## Density and mean nearest-neighbour distance of crystals of space group I4/mmm

We calculated density and mean nearest-neighbour distance for 8 crystals of space group I4/mmm. The method was LDA, and the program was VASP. The mean atomic mass is not a result of the calculations. It follows from the formula.

```
crystal        mean atomic mass (u)  density (g/cm³)  mean nearest-neighbour distance (Å)
Ca2LiLaTi4O12                    30            4.549                                 2.06
Sr2LiLaTi4O12                    35            5.155                                 2.08
Ba2LiLaTi4O12                    40            5.705                                 2.09
Al3Cu4                           48            6.395                                 2.49
HfTi2C3                          52            8.129                                 2.13
ZrTa2C3                          82           11.954                                 2.22
TaNi3                            89           12.771                                 2.51
Ag2Se                            98            8.147                                 2.69
```

Sorting by the mean atomic mass roughly sorts the crystals by the mean nearest-neighbour distance as well, in the same direction. The tendency does not hold for HfTi2C3 and Al3Cu4. HfTi2C3 has a higher mean atomic mass (52 u vs. 48 u). Its mean nearest-neighbour distance is nonetheless smaller (2.13 Å vs. 2.49 Å). Ag2Se has the largest mean nearest-neighbour distance in the table, at 2.69 Å. Ca2LiLaTi4O12 has the smallest, at 2.06 Å.